# Table of volume per atom, effective electron mass and band gap for crystals of space group P-4m2 that contain oxygen

Using GPAW 26.7.0 with LDA, the volume per atom, effective electron mass and band gap were computed for 6 crystals of space group P-4m2 that contain oxygen. The table below summarises the results. The mean atomic mass was determined from the chemical formula and not from the calculations.

| crystal | volume per atom (Å³) | electron mass (mₑ) | mean atomic mass (u) | band gap (eV) |
|---|---|---|---|---|
| Hf3TiO8 | 10.3 | 1.2 | 59 | 2.33 |
| ZrHf3O8 | 10.6 | 0.8 | 63 | 4.29 |
| Hf3SnO8 | 10.7 | 0.5 | 65 | 2.73 |
| CaZnO2 | 13.7 | 0.3 | 34 | 1.75 |
| ZrGeO4 | 10.2 | 0.3 | 38 | 1.16 |
| HfGeO4 | 10.1 | 0.3 | 53 | 1.13 |

Of the crystals in the table, ZrHf3O8 had the largest band gap, at 4.29 eV, and HfGeO4 the smallest, at 1.13 eV. A larger band gap was usually found in the crystals whose effective electron mass was larger. This tendency did not hold for Hf3TiO8 and ZrHf3O8. Although Hf3TiO8 had the larger effective electron mass (1.2 mₑ against 0.8 mₑ), its band gap of 2.33 eV was smaller than the 4.29 eV of ZrHf3O8.